Computed density and mean nearest-neighbour distance: crystals that contain oxygen

This table holds calculated density and mean nearest-neighbour distance of 7 crystals that contain oxygen. Method: HSE06, program: VASP. Mean atomic masses come from the formulas, not from the calculations.

```
crystal,density (g/cm³),mean nearest-neighbour distance (Å),mean atomic mass (u)
Ba2LaRuO6 (P-1),6.5,2.149,61
CaTaNO2 (P4mm),6.6,2.020,53
TiO2 (rutile),4.3,1.941,27
LiVO3 (R-3),3.6,1.777,21
Ti2SiGeO8 (I-4m2),4.5,1.722,27
SiO2 (P2_1),2.1,1.605,20
SiO2 (Fd-3m),2.0,1.601,20
```

- Density ranges from 2.0 g/cm³ for SiO2 (Fd-3m) to 6.6 g/cm³ for CaTaNO2.
- The density and the mean atomic mass tend to rise together: a higher density mostly comes with a higher mean atomic mass.
- An exception: CaTaNO2 has a higher density than Ba2LaRuO6 (6.6 g/cm³ against 6.5 g/cm³), while its mean atomic mass is lower (53 u against 61 u).
- Averaged over the 3 crystals that contain silicon, the density is 2.9 g/cm³. The remaining crystals average 5.2 g/cm³.